Crystals that contain oxygen compared by minimum direct gaps

Values of minimum direct gaps were computed with DD-RSH-CAM in VASP 6.6.1 for 9 crystals that contain oxygen. They are listed below. The crystal structures had been relaxed with PBEsol before these calculations. The mean atomic mass is not a result of the calculations. It follows directly from the chemical formula.

```
crystal     structure  minimum direct gap (eV)  mean atomic mass (u)
Ba2ScBiO6         R-3                    4.685                 62.46
Ba3ZrTi2O9      P-3m1                    4.744                 49.53
SrSnO3           R-3c                    5.024                 50.87
Sr2ScBiO6         R-3                    5.089                 52.52
Ca3ZrTi2O9      P-3m1                    5.115                 30.08
Ca2ScBiO6         R-3                    5.300                 43.01
SrZrO3            R3c                    6.901                 45.37
GeO2         P4_12_12                    7.845                 34.88
SiO2         P4_12_12                   10.732                 20.03
```

There is a tendency for the mean atomic mass to be lower in crystals whose minimum direct gap is larger. One exception is Sr2ScBiO6. Its minimum direct gap is larger than that of Ba3ZrTi2O9 (5.089 eV against 4.744 eV), but its mean atomic mass, 52.52 u, is higher than that of Ba3ZrTi2O9, 49.53 u. The same kind of exception occurs for SrZrO3 and Ca3ZrTi2O9. Although SrZrO3 has the larger minimum direct gap of the two (6.901 eV against 5.115 eV), its mean atomic mass is higher: 45.37 u against 30.08 u. Sr2ScBiO6 and Ca3ZrTi2O9 have nearly the same minimum direct gap (5.089 eV and 5.115 eV) but clearly different mean atomic masses (52.52 u and 30.08 u). For Ca2ScBiO6 5.300 eV, Sr2ScBiO6 5.089 eV, Ba2ScBiO6 4.685 eV, where only one element changes down its group, the minimum direct gap becomes smaller at every step.